Table of maximum atomic spin moment and work function, films with (111) faces

Calculated values (PBEsol, Quantum ESPRESSO 7.5) of the maximum atomic spin moment and work function are tabulated for 15 films with (111) faces.

| crystal | crystal structure | film | max. spin moment of an atom (μB) | work function (eV) |
|---|---|---|---|---|
| Fe3Pt(111) | Cu3Au type | 8.5 Å | 2.833 | 5.021 |
| Mn3Ge(111) | Cu3Au type | 6.2 Å | 2.009 | 4.749 |
| FePd3(111) | Cu3Au type | 8.8 Å | 3.315 | 5.113 |
| Fe(111) | bcc | 8.1 Å | 2.746 | 4.000 |
| Co(111) | – | 8 Å, Co at the surface | 1.777 | 5.145 |
| TiCo3(111) | Cu3Au type | 8.2 Å | 1.349 | 4.916 |
| Ni3Cu2Au3(111) | – | 9 Å, Ni at the surface | 0.631 | 4.957 |
| Co3Au(111) | Cu3Au type | 6.3 Å | 1.825 | 5.160 |
| FeNi3(111) | Cu3Au type | 8.1 Å | 2.912 | 5.181 |
| CrAu3(111) | Cu3Au type | 4.7 Å | 3.703 | 5.081 |
| GaNi3(111) | Cu3Au type | 6.1 Å | 0.352 | 4.951 |
| MnNi3(111) | – | 8 Å, Ni at the surface | 3.420 | 4.947 |
| MnBe3(111) | Cu3Au type | 9.3 Å | 0.361 | 5.335 |
| K2MoCl6(111) | Fm-3m | 16.8 Å | 1.270 | 5.142 |
| CoPd(111) | – | 8 Å, Pd at the surface | 1.813 | 5.174 |

No tendency linking the maximum atomic spin moment to the work function can be made out from these values. The largest work function in the table is found for MnBe3(111) (5.335 eV), the smallest for Fe(111) (4.000 eV).